For this exercise we take 12 phosphorus vacancies in crystals that contain phosphorus and tabulate their outward shift of the neighbours, defect formation energy and maximum shift of a host atom. Every value was calculated with MACE-MPA-0, using MACE 0.3.16.

```
crystal      crystal structure                                               defect  mean outward shift of neighbours (Å)  defect formation energy (eV)  max. shift of a host atom (Å)
LuNiP             half-Heusler                          P vacancy, cell of 23 atoms                                  0.12                         4.251                          0.121
NiP3                      Im-3                          P vacancy, cell of 31 atoms                                  0.09                         1.148                          0.129
LaCo2P2                 I4/mmm                          P vacancy, cell of 24 atoms                                  0.01                         3.105                          0.117
WP                     WC type                          P vacancy, cell of 35 atoms                                  0.01                         1.400                          0.065
Li3Be4AgP4                I4mm            P vacancy (site 2 of 3), cell of 23 atoms                                 -0.03                         2.629                          0.261
BaCd2P2                  P-3m1                          P vacancy, cell of 29 atoms                                 -0.11                         1.822                          0.326
Ga4PN3                   P-43m                          P vacancy, cell of 63 atoms                                 -0.25                         1.375                          0.253
AlB2PN2                   Imm2                          P vacancy, cell of 29 atoms                                 -0.28                         0.954                          0.413
In3AsPN                   P3m1                          P vacancy, cell of 23 atoms                                 -0.29                         1.573                          0.777
AlGa2P3                   P3m1  P vacancy (next to 3 Al and 1 Ga), cell of 23 atoms                                 -0.30                         3.107                          0.595
Ga3In2Sb2P3                R3m           P vacancy (next to 4 Ga), cell of 29 atoms                                 -0.46                         1.623                          1.757
AlGaSbP                   P3m1                          P vacancy, cell of 35 atoms                                 -0.49                         2.177                          1.865
```

The outward shift of the neighbours and the maximum shift of a host atom broadly move in opposite directions: the crystals with a larger outward shift of the neighbours are, for the most part, those with a smaller maximum shift of a host atom. Compare the P vacancy in LuNiP with the P vacancy in WP: the P vacancy in LuNiP has the larger outward shift of the neighbours, 0.12 Å as against 0.01 Å, and yet its maximum shift of a host atom (0.121 Å) is larger than that of the P vacancy in WP (0.065 Å). We treat the defects as neutral and quote their energies for exchange of atoms with the pure elements.